For 12 crystals of space group F-43m, density of states near the Fermi level, degree of spin polarisation near the Fermi level and net spin moment per atom were computed using r2SCAN in the unnamed code, and the results are collected below.

| crystal | DOS within 0.2 eV of the Fermi level (states/eV per atom) | degree of spin polarisation (%) | net moment per atom (μB) |
|---|---|---|---|
| FeCoNi2 | 1.00 | 71.6 | 1.53 |
| MnCoPtGe | 0.20 | 96.7 | 1.50 |
| Fe2PtPb | 0.47 | 22.4 | 1.49 |
| FeCoPt2 | 0.79 | 58.7 | 1.45 |
| Fe2IrSn | 0.58 | 35.0 | 1.44 |
| Fe2NiSn | 0.41 | 17.6 | 1.40 |
| GaFe2Pt | 0.50 | 33.8 | 1.38 |
| Fe2CoSi | 0.52 | 7.3 | 1.30 |
| MnCoRuSi | 0.44 | 85.2 | 1.01 |
| TiNbCo4 | 1.08 | 30.2 | 0.89 |
| CaNdMg4 | 1.35 | 43.7 | 0.72 |
| AlCu2Mo | 0.46 | 12.9 | 0.51 |

The density of states near the Fermi level and the net spin moment per atom do not follow each other in any clear way here.